Mean nearest-neighbour distance, density of states near the Fermi level and surface energy of films with (100) faces

The table lists mean nearest-neighbour distance, density of states near the Fermi level and surface energy for 9 films with (100) faces. All values were calculated at the PBEsol level with VASP.

```
crystal,crystal structure,film,mean nearest-neighbour distance (Å),DOS within 0.2 eV of the Fermi level (states/eV per atom),surface energy (J/m²)
AlCu3(100),Pmmn,4.2 Å,2.5426,0.43,1.5
LiSnSb(100),Cmc2_1,4.3 Å,2.7652,0.46,0.5
SrAl4(100),I4/mmm,6.6 Å,2.8032,0.51,1.0
TaPtSi2(100),Pmn2_1,5.2 Å,2.4498,0.53,2.0
InAu2Sb(100),Pmmn,4.4 Å,2.7585,0.76,0.7
Ni3Cu4(100),C2/m,12.3 Å,2.4341,0.94,2.1
Y2AlNi2(100),Immm,4.1 Å,2.4838,1.05,1.5
Ta5Nb(100),P2/m,11.4 Å,2.7104,1.11,2.9
LaScGe(100),I4/mmm,8.6 Å,2.8954,1.51,1.2
```

On the whole, the surface energy is lower in crystals whose mean nearest-neighbour distance is larger. Ta5Nb(100) and TaPtSi2(100) go against this tendency. Ta5Nb(100) has the larger mean nearest-neighbour distance (2.7104 Å against 2.4498 Å), but its surface energy is higher (2.9 J/m² against 2.0 J/m²). Another exception is LaScGe(100) compared with LiSnSb(100). The larger mean nearest-neighbour distance belongs to LaScGe(100), with 2.8954 Å versus 2.7652 Å for LiSnSb(100). The surface energy of LaScGe(100) is still higher, at 1.2 J/m² versus 0.5 J/m² for LiSnSb(100). The highest surface energy in the table belongs to Ta5Nb(100), at 2.9 J/m². The lowest belongs to LiSnSb(100), at 0.5 J/m².